Volume per atom, elastic constant C13 and bulk modulus of crystals of space group R3m

The table below gives the volume per atom, elastic constant C13 and bulk modulus of 8 crystals of space group R3m, calculated with MACE-MPA-0 in MACE 0.3.16. The mean atomic mass comes from the formula of each crystal rather than from the calculations.

```
crystal	volume per atom (Å³)	C13 (GPa)	mean atomic mass (u)	bulk modulus (GPa)
AlGaHgO4	11.8	105.6	51.61	154
MgAlInO4	11.5	104.1	32.87	154
ZrHfGeSnO6	15.0	68.5	55.70	113
HgGeSb2	33.4	30.9	129.19	41
HfVSiC	13.7	95.1	67.38	134
Zn5Cd2O7	13.6	79.3	47.41	111
Co2Cu4Pt	12.5	84.5	81.02	154
HfTi2Nb2N5	10.5	227.1	53.01	282
```

The bulk modulus is highest for HfTi2Nb2N5 and lowest for HgGeSb2, with values of 282 GPa and 41 GPa. On the whole, the elastic constant C13 and the bulk modulus rise together: a higher elastic constant C13 mostly goes with a higher bulk modulus. Compare HfVSiC with Co2Cu4Pt: the elastic constant C13 is 95.1 GPa for HfVSiC and 84.5 GPa for Co2Cu4Pt, so HfVSiC has the higher elastic constant C13. Its bulk modulus, however, is lower, 134 GPa against 154 GPa. Some of these crystals exist only on paper, and calculations of this kind do not show which of them can be made.